Computed lattice parameter c and formation energy for crystals of space group I4_1/a that contain sulfur

For 8 crystals of space group I4_1/a that contain sulfur, we calculated the lattice parameter c and formation energy with PBEsol, using GPAW 26.7.0. The results are collected in the table below.

| crystal | c (Å) | formation energy (eV/atom) |
|---|---|---|
| LaNbS4 | 14.253 | -1.348 |
| WPbS4 | 15.494 | -0.385 |
| CaWS4 | 14.858 | -0.899 |
| ZrHfS4 | 12.662 | -1.405 |
| LuNbS4 | 13.427 | -1.211 |
| CaMoS4 | 14.875 | -0.876 |
| SrWS4 | 15.473 | -0.967 |
| BaMoS4 | 16.310 | -0.989 |

Of all the entries, WPbS4 reaches the highest formation energy (-0.385 eV/atom), while ZrHfS4 has the lowest formation energy (-1.405 eV/atom). As a rule, though not a strict one, the lattice parameter c increases along with the formation energy.

CaMoS4 and BaMoS4 run against this pattern. CaMoS4 has the higher formation energy (-0.876 eV/atom vs. -0.989 eV/atom), and still its lattice parameter c, 14.875 Å, is smaller than the 16.310 Å found for BaMoS4. The 3 crystals that contain tungsten have a mean formation energy of -0.750 eV/atom, compared with -1.166 eV/atom for the rest.